For 11 crystals of space group Cm that contain arsenic, the mean nearest-neighbour distance and band gap were calculated in the unnamed plane-wave code with PBEsol, and the table collects the results.

<table>
<tr><th>crystal</th><th>mean nearest-neighbour distance (Å)</th><th>band gap (eV)</th></tr>
<tr><td>Ga3InAs4</td><td>2.471</td><td>0.000</td></tr>
<tr><td>GeSnAsP</td><td>2.546</td><td>0.000</td></tr>
<tr><td>Al5Ga6InSb9As3</td><td>2.581</td><td>0.220</td></tr>
<tr><td>Al2GaInSb2AsP</td><td>2.490</td><td>0.566</td></tr>
<tr><td>Al2GaIn3As3P3</td><td>2.469</td><td>0.489</td></tr>
<tr><td>AlGa3In2Sb5As</td><td>2.624</td><td>0.000</td></tr>
<tr><td>Nb2As3P</td><td>2.572</td><td>0.000</td></tr>
<tr><td>AlGa6In5Sb9As3</td><td>2.610</td><td>0.000</td></tr>
<tr><td>AlB2SbAsP</td><td>2.139</td><td>0.172</td></tr>
<tr><td>Al2GaAs2P</td><td>2.396</td><td>1.313</td></tr>
<tr><td>B3SbAsP</td><td>2.022</td><td>0.580</td></tr>
</table>

At the top of the range in mean nearest-neighbour distance stood AlGa3In2Sb5As with 2.624 Å, and at the bottom B3SbAsP with 2.022 Å. As a tendency, crystals with a larger band gap showed a smaller mean nearest-neighbour distance. One exception was Al5Ga6InSb9As3: its band gap was larger than that of Ga3InAs4 (0.220 eV against 0.000 eV), yet its mean nearest-neighbour distance was larger (2.581 Å against 2.471 Å).